On the electron affinity and minimum direct gap of films with (100) faces

Below are the electron affinity and minimum direct gap of 6 films with (100) faces. All values were calculated with PBEsol in PySCF 2.15.1. All structures had first been relaxed with PBE.

| crystal | crystal structure | film | electron affinity (eV) | minimum direct gap (eV) |
|---|---|---|---|---|
| AlGa2SbP2(100) | I-4m2 | 4.1 Å | 3.9 | 0.893 |
| BaBrCl(100) | P4/nmm | 7.4 Å | 2.7 | 4.603 |
| In6BiSb2AsP2(100) | – | 9 Å, Bi at the surface | 4.1 | 0.185 |
| In3SbAsP(100) | – | 9 Å, As at the surface | 4.2 | 0.524 |
| In2AsP(100) | Pmn2_1 | 8.6 Å | 4.0 | 0.979 |
| Al3SbAs2(100) | I-4m2 | 4.2 Å | 3.7 | 1.486 |

For electron affinity, the extremes were In3SbAsP(100) at 4.2 eV and BaBrCl(100) at 2.7 eV. Where the minimum direct gap was larger, the electron affinity was usually smaller. In3SbAsP(100) and In6BiSb2AsP2(100) went against this. In3SbAsP(100) had the larger minimum direct gap, 0.524 eV against 0.185 eV, but its electron affinity, 4.2 eV, was larger than the 4.1 eV of In6BiSb2AsP2(100). Averaged over the 3 crystals that contain indium, the electron affinity was 4.1 eV, compared with 3.4 eV for the others.